## Crystals of two elements compared by density and Fermi velocity

The table lists the density and Fermi velocity of 19 crystals of two elements, calculated with SCAN in VASP 6.6.1.

\begin{tabular}{lrrr}
\hline
crystal & structure & density (g/cm³) & mean Fermi velocity (×10⁵ m/s) \\
\hline
TaW & Cmme & 18.483 & 6.072 \\
TaPd & CsCl type & 14.658 & 4.154 \\
HfCo & CsCl type & 12.667 & 6.143 \\
NbRh3 & Cu3Au type & 11.625 & 5.675 \\
In2Pt & antifluorite & 11.056 & 11.793 \\
CoGe & CsCl type & 9.043 & 7.803 \\
HfSi2 & I4/mmm & 8.271 & 6.156 \\
InSn & CsCl type & 7.268 & 13.821 \\
TiGa2 & P6/mmm & 6.769 & 3.089 \\
TiNb & CsCl type & 6.758 & 3.902 \\
TiCu & WC type & 6.603 & 2.883 \\
BeNi & CsCl type & 6.577 & 4.264 \\
LaTe & rock salt & 6.504 & 6.819 \\
V2Co & antifluorite & 6.453 & 2.576 \\
AlSb & R-3m & 5.556 & 14.129 \\
SiGe & I-4m2 & 5.033 & 13.733 \\
TiSi & Cmmm & 4.327 & 4.443 \\
PO2 & fluorite & 3.988 & 5.213 \\
LiSi & Immm & 1.533 & 6.786 \\
\hline
\end{tabular}

In this table, Fermi velocity and density show no clear relation. The 4 crystals that contain silicon have a mean density of 4.791 g/cm³, the others one of 8.934 g/cm³.